This table collects calculated volume per atom and density for 10 crystals of space group Im-3m that contain palladium, obtained with PBE in VASP. The mean atomic mass in the table is not a calculated result but follows directly from the formula. Since PBE usually gives slightly too large volumes, the densities here are likely slightly too low.

| crystal | mean atomic mass (u) | volume per atom (Å³) | density (g/cm³) |
|---|---|---|---|
| PdC3 | 36 | 8.8 | 6.70 |
| PdB4 | 30 | 10.6 | 4.69 |
| PdGe3O4 | 49 | 11.9 | 6.77 |
| Al4Ni3Pd | 49 | 12.8 | 6.33 |
| Al4NiPd3 | 61 | 14.0 | 7.19 |
| Pd4B | 87 | 14.9 | 9.74 |
| AlPd4 | 91 | 18.1 | 8.33 |
| AuPd3 | 129 | 18.6 | 11.54 |
| Pd4Pt | 124 | 20.0 | 10.30 |
| PdGe4 | 79 | 21.3 | 6.20 |

Crystals with a higher mean atomic mass mostly have a larger volume per atom as well. The tendency does not hold for AlPd4 and PdGe4. Although the mean atomic mass of AlPd4 is higher (91 u against 79 u), its volume per atom is smaller (18.1 Å³ against 21.3 Å³). The volume per atom of PdGe4, 21.3 Å³, is the largest value in the table, and that of PdC3, 8.8 Å³, is the smallest.